VASP calculations at the r2SCAN level provide the lattice parameter a and maximum zone-centre phonon frequency without LO shift listed here for 7 crystals of space group Pn-3m. No calculation is involved in the mean atomic mass, which is taken from the formula.

| crystal | a (Å) | mean atomic mass (u) | max. phonon at Γ, no LO shift (cm⁻¹) |
|---|---|---|---|
| Cu2O | 4.26 | 48 | 653.63 |
| Ag2O | 4.75 | 77 | 550.44 |
| In2O | 5.03 | 82 | 326.28 |
| Ag2S | 5.39 | 83 | 366.78 |
| Ag2Se | 5.64 | 98 | 265.31 |
| Mg3P2 | 5.98 | 27 | 393.61 |
| Mg3As2 | 6.16 | 45 | 368.75 |

Of all entries, Cu2O has the highest maximum zone-centre phonon frequency without LO shift, at 653.63 cm⁻¹, and Ag2Se the lowest, at 265.31 cm⁻¹. Where the maximum zone-centre phonon frequency without LO shift is higher, the mean atomic mass tends to be lower. Not every pair follows this. For Cu2O, the maximum zone-centre phonon frequency without LO shift is higher than for Mg3P2 (653.63 cm⁻¹ against 393.61 cm⁻¹), but the mean atomic mass is higher (48 u against 27 u). Ag2S and Mg3As2 have nearly the same maximum zone-centre phonon frequency without LO shift (366.78 cm⁻¹ and 368.75 cm⁻¹) but clearly different mean atomic mass, 83 u against 45 u. Down the group, with all else equal, the maximum zone-centre phonon frequency without LO shift falls step by step: Ag2O 550.44 cm⁻¹, Ag2S 366.78 cm⁻¹, Ag2Se 265.31 cm⁻¹. Maximum zone-centre phonon frequency without LO shift averages 510.12 cm⁻¹ among the 3 crystals that contain oxygen and 348.61 cm⁻¹ among the others.